# Calculated formation energies for crystals that contain titanium

We ran PBEsol calculations in ABINIT for 14 crystals that contain titanium. The table shows the resulting formation energies. The mean atomic mass is not a calculated result. It follows from the formula.

```
crystal	structure	mean atomic mass (u)	formation energy (eV/atom)
Mg2HfTiO6	P4/mmm	37.10	-2.6200
TiP	WC type	39.42	-1.0779
ZrHf2TiS8	P-42m	62.71	-1.3302
Ti2Ag	I4/mmm	67.87	-0.0834
Hf3TiNi4Sn4	P-43m	107.75	-0.6472
BaSrZrTiO6	P4/n	46.00	-3.2984
Ti2CN	Pmmm	30.44	-1.4783
ZrHf2TiSe8	I-42m	93.99	-1.0130
TiSb	rock salt	84.81	-0.3520
TiWO4	P-42_1m	49.28	-2.5145
Ba2ZrTiO6	P4/mmm	50.97	-3.2841
Y2Ti2O7	C2/m	35.05	-3.4145
ScTiAl2O6	R3	24.28	-3.1175
ZrTiPdSi3	Amm2	54.96	-0.6056
```

Crystals with a higher mean atomic mass tend to have a higher formation energy as well. Not all crystals follow it. BaSrZrTiO6 has a higher mean atomic mass than Ti2CN, 46.00 u versus 30.44 u. Its formation energy, however, is lower: -3.2984 eV/atom versus -1.4783 eV/atom. Compare Hf3TiNi4Sn4 with Ti2Ag as well. The mean atomic mass is 107.75 u for Hf3TiNi4Sn4 and 67.87 u for Ti2Ag. So Hf3TiNi4Sn4 has the higher mean atomic mass. But the formation energy of Hf3TiNi4Sn4 (-0.6472 eV/atom) is lower than that of Ti2Ag (-0.0834 eV/atom). This is a further exception.